## Calculated density of states near the Fermi level, Fermi velocity and maximum atomic spin moment for crystals of three elements

We calculated the density of states near the Fermi level, Fermi velocity and maximum atomic spin moment of 9 crystals of three elements with PBEsol in SIESTA 5.4.2. The table gives the values.

| crystal | structure | DOS within 0.2 eV of the Fermi level (states/eV per atom) | mean Fermi velocity (×10⁵ m/s) | max. spin moment of an atom (μB) |
|---|---|---|---|---|
| LaMnAg2 | P4/mmm | 0.719 | 4.22 | 3.974 |
| ZrCrN2 | R-3m | 0.214 | 6.38 | 2.058 |
| FePd2Pt | Pmmm | 0.915 | 3.30 | 3.204 |
| Mn2ZnNi | P4/mmm | 0.673 | 3.17 | 3.166 |
| HfVP2 | Imm2 | 0.881 | 2.06 | 0.000 |
| Fe2AsI | R3m | 0.940 | 2.21 | 2.269 |
| CrAlFe2 | Heusler | 1.034 | 1.26 | 0.966 |
| MnPd2Sb | Heusler | 0.395 | 5.62 | 4.128 |
| MnAg2Sn | Heusler | 0.312 | 7.36 | 3.974 |

A higher density of states near the Fermi level tended to go with a lower Fermi velocity in this set. Against this tendency, LaMnAg2 had a higher density of states near the Fermi level than Mn2ZnNi (0.719 states/eV per atom against 0.673 states/eV per atom) but a Fermi velocity that was higher (4.22 ×10⁵ m/s against 3.17 ×10⁵ m/s). In this set, the Fermi velocity was highest for MnAg2Sn, with 7.36 ×10⁵ m/s, and lowest for CrAlFe2, with 1.26 ×10⁵ m/s.